Calculated maximum gap near the Fermi level, maximum atomic spin moment, substitution energy and change in volume per atom of cadmium-doped crystals

These are my PBE results from the unnamed code for 9 cadmium-doped crystals, listing the maximum gap near the Fermi level, maximum atomic spin moment, substitution energy and change in volume per atom of each.

```
crystal     crystal structure                      defect  max. gap near the Fermi level (eV)  max. spin moment of an atom (μB)  substitution energy (eV)  change in volume (%)
GaBO3                    R-3c  Cd-doped, cell of 40 atoms                               2.527                              0.19                      8.11                 4.905
Sc3GaO6                   R-3  Cd-doped, cell of 40 atoms                               3.983                              0.09                      8.06                 2.085
LuScSi2O7                  C2  Cd-doped, cell of 44 atoms                               4.418                              0.11                      8.04                 1.925
ScGaO3                     Cm  Cd-doped, cell of 30 atoms                               2.586                              0.17                      7.40                 2.135
Be2Al3GaO8                 Pm  Cd-doped, cell of 42 atoms                               3.279                              0.44                      7.33                 3.169
ScAlMgO4                  R3m  Cd-doped, cell of 28 atoms                               3.365                              0.21                      6.86                 4.223
Al2GaInO6                  Cm  Cd-doped, cell of 30 atoms                               2.203                              0.14                      6.03                 4.921
EuY2Se4                 I-42d  Cd-doped, cell of 28 atoms                               0.582                              6.65                      3.42                 0.643
MnS                      R-3m  Cd-doped, cell of 28 atoms                               0.782                              4.12                      0.36                 2.026
```

Of all the entries, Cd-doped Al2GaInO6 comes out with the largest change in volume per atom (4.921 %), while the smallest change in volume per atom belongs to Cd-doped EuY2Se4 (0.643 %). In this set, the maximum atomic spin moment and the change in volume per atom don't seem to be connected in any obvious way. The mean change in volume per atom is 4.104 % among the 3 crystals that contain aluminium, against 2.287 % among those that don't.